## Computed values for point defects in crystals that contain tantalum: change in volume per atom and distance to the site's neighbours

For 9 point defects in crystals that contain tantalum, the change in volume per atom and distance to the site's neighbours were calculated with PET-OMAD-S, using UPET, and are collected in the table below.

```
crystal     crystal structure                      defect  change in volume (%)  mean distance to neighbours (Å)
TaSi3Ge2C2                 Pm                     12.5% B                 2.895                            1.967
TaN                     P-62m  Nb-doped, cell of 36 atoms                 0.006                            2.056
Ti2TaWN4                 P3m1   O-doped, cell of 32 atoms                 0.117                            2.196
TiTaNb2C4                P2/m                      25% Hf                 1.329                            2.241
HfTa2C3                I4/mmm                    11.1% Zr                 0.129                            2.268
TaNbCN                    R3m                     14.3% O                 0.364                            2.343
TaWSi4                   Cmmm   V-doped, cell of 36 atoms                -1.047                            2.587
TaNbSi4                    P2   W-doped, cell of 36 atoms                -0.702                            2.673
LiScTaS4                 P2/m                    12.5% Cl                 9.622                            2.902
```

Comparing the distance to the site's neighbours with the change in volume per atom, no clear pattern appears in these data. Averaged over the 4 crystals that contain carbon, the distance to the site's neighbours comes to 2.205 Å, compared with 2.483 Å for the rest.